# Calculated mean nearest-neighbour distance, bulk modulus, transverse speed of sound and longitudinal speed of sound for crystals that contain caesium

We calculated mean nearest-neighbour distance, bulk modulus, transverse speed of sound and longitudinal speed of sound for 14 crystals that contain caesium with PET-OMat-S, using UPET 0.3.1. The table gives the results.

\begin{tabular}{lrrrr}
\hline
crystal & mean nearest-neighbour distance (Å) & bulk modulus (GPa) & transverse speed of sound (km/s) & longitudinal speed of sound (km/s) \\
\hline
CsCu4As3 (P4/mmm) & 2.58 & 37 & 1.70 & 3.2 \\
Cs2ZrFe3F12 (R-3m) & 2.16 & 31 & 2.06 & 3.7 \\
Cs3KAg2As2 (Pm) & 3.13 & 13 & 1.12 & 2.1 \\
Cs2NaBiF6 (Fm-3m) & 2.50 & 30 & 1.77 & 3.2 \\
CsNiCl3 (P6\_3/mmc) & 2.66 & 16 & 1.34 & 2.6 \\
CsCdI2Cl (Pmmm) & 3.09 & 18 & 1.34 & 2.5 \\
Cs3RbAu7Sn2 (R3m) & 3.00 & 32 & 1.16 & 2.4 \\
Cs4NbBiCl12 (R-3m) & 2.78 & 5 & 0.92 & 1.6 \\
CsRbSnBr6 (F-43m) & 2.94 & 8 & 0.98 & 1.8 \\
CsCdBr3 (cubic perovskite) & 3.04 & 25 & 1.59 & 3.0 \\
CsRbLa2Si8 (C2) & 2.69 & 53 & 2.35 & 4.5 \\
CsMg4P3 (P4/mmm) & 2.73 & 30 & 2.66 & 4.6 \\
CsK3Cl4 (R-3m) & 3.25 & 15 & 1.88 & 3.3 \\
CsBiP2Se6 (P2\_1) & 2.42 & 10 & 0.93 & 1.9 \\
\hline
\end{tabular}

Of the crystals listed, CsMg4P3 has the highest transverse speed of sound (2.66 km/s) and Cs4NbBiCl12 the lowest transverse speed of sound (0.92 km/s). A higher longitudinal speed of sound generally goes with a higher transverse speed of sound in this set. An exception: the longitudinal speed of sound of CsBiP2Se6 is higher than that of CsRbSnBr6 (1.9 km/s against 1.8 km/s), whereas its transverse speed of sound is lower (0.93 km/s against 0.98 km/s).